Each row gives one of 7 films with (001) faces. The columns hold the density of states near the Fermi level, mean nearest-neighbour distance and maximum atomic spin moment, as calculated with PBEsol in Quantum ESPRESSO.

```
crystal        crystal structure                     film  DOS within 0.2 eV of the Fermi level (states/eV per atom)  mean nearest-neighbour distance (Å)  max. spin moment of an atom (μB)
MgCo2O3(001)                   –  12 Å, Mg at the surface                                                       1.00                               2.0486                             2.509
CoNi(001)                   Pmmn                    4.3 Å                                                       1.57                               2.2961                             1.934
Fe2MoB4(001)                Immm                   18.8 Å                                                       0.51                               1.9321                             1.584
Nb2CrCN2(001)               Immm                    4.6 Å                                                       0.56                               2.0977                             1.883
FeF2(001)                 rutile                    7.1 Å                                                       0.39                               1.9358                             3.376
FeNi(001)                      –   9 Å, Fe at the surface                                                       0.76                               2.4272                             2.834
Mn2CoO3(001)                Immm                   13.4 Å                                                       0.67                               2.0835                             3.795
```

The largest maximum atomic spin moment here is 3.795 μB, for Mn2CoO3(001). The smallest is 1.584 μB, for Fe2MoB4(001). The mean nearest-neighbour distance and the maximum atomic spin moment show no clear relation in this table. A similar mean nearest-neighbour distance does not mean a similar maximum atomic spin moment. Fe2MoB4(001) has 1.9321 Å and 1.584 μB, while FeF2(001) has 1.9358 Å and 3.376 μB.